Data on lattice thermal conductivities at 300 K for crystals of space group R3m

The table lists lattice thermal conductivities at 300 K for 12 crystals of space group R3m, calculated with PET-OMAD-S in UPET. Mean atomic masses are taken from the formulas, not from the calculations.

\begin{tabular}{lrr}
\hline
crystal & lattice thermal conductivity at 300 K (W/(m K)) & mean atomic mass (u) \\
\hline
SiC & 395 & 20.0 \\
AlGa3InN5 & 62 & 42.1 \\
AlGaAsP & 39 & 50.7 \\
AlIn4P5 & 29 & 64.1 \\
Ga2In5P7 & 27 & 66.5 \\
InGaZnO4 & 17 & 44.8 \\
AlBSbAs & 16 & 58.6 \\
AlGa3InAs5 & 15 & 72.6 \\
AlGa3InSb5 & 11 & 96.0 \\
Ga2In5Sb7 & 8 & 111.8 \\
BaTiO3 & 7 & 46.6 \\
Cd5Te2Se3 & 3 & 105.4 \\
\hline
\end{tabular}

- Crystals with a higher mean atomic mass tend to have a lower lattice thermal conductivity at 300 K.
- The tendency does not hold in every case. Compare Ga2In5P7 and BaTiO3: the former has the higher mean atomic mass (66.5 u against 46.6 u), but its lattice thermal conductivity at 300 K is higher (27 W/(m K) against 7 W/(m K)).
- Of all entries, SiC has the highest lattice thermal conductivity at 300 K, 395 W/(m K), and Cd5Te2Se3 the lowest lattice thermal conductivity at 300 K, 3 W/(m K).